For 7 films that contain phosphorus, the surface energy, electron affinity, mean nearest-neighbour distance and ionisation energy were calculated with r2SCAN using the unnamed code and are given below.

| crystal | crystal structure | film | surface energy (J/m²) | electron affinity (eV) | mean nearest-neighbour distance (Å) | ionisation energy (eV) |
|---|---|---|---|---|---|---|
| Cs4CdAsP(11-20) | R3m | 15.5 Å | 0.232 | 1.679 | 3.08 | 2.38 |
| In6SbAs2P3(10-10) | P31m | 6.5 Å | 0.572 | 4.202 | 2.57 | 5.38 |
| Al5As2P3(010) | Imm2 | 9.8 Å | 0.883 | 4.532 | 2.37 | 5.90 |
| RuPSe(010) | P2_1/c | 11.8 Å | 1.252 | 4.750 | 2.34 | 4.87 |
| RhP2(100) | P2_1/c | 15.8 Å | 1.179 | 5.212 | 2.23 | 5.35 |
| BP(11-20) | wurtzite | 7.9 Å | 1.750 | 4.544 | 1.91 | 5.85 |
| InBPN(11-20) | P3m1 | 8.4 Å | 0.755 | 4.212 | 1.76 | 4.94 |

As a tendency, the electron affinity is larger for the crystals with a higher surface energy. BP(11-20) and RhP2(100) run against this tendency. The surface energy is 1.750 J/m² for BP(11-20) and 1.179 J/m² for RhP2(100), but the electron affinity of BP(11-20), 4.544 eV, is smaller than that of RhP2(100), 5.212 eV. The electron affinity ranges from 1.679 eV for Cs4CdAsP(11-20) to 5.212 eV for RhP2(100). Averaged over the 3 crystals that contain arsenic, the electron affinity is 3.471 eV, compared with 4.679 eV for the rest.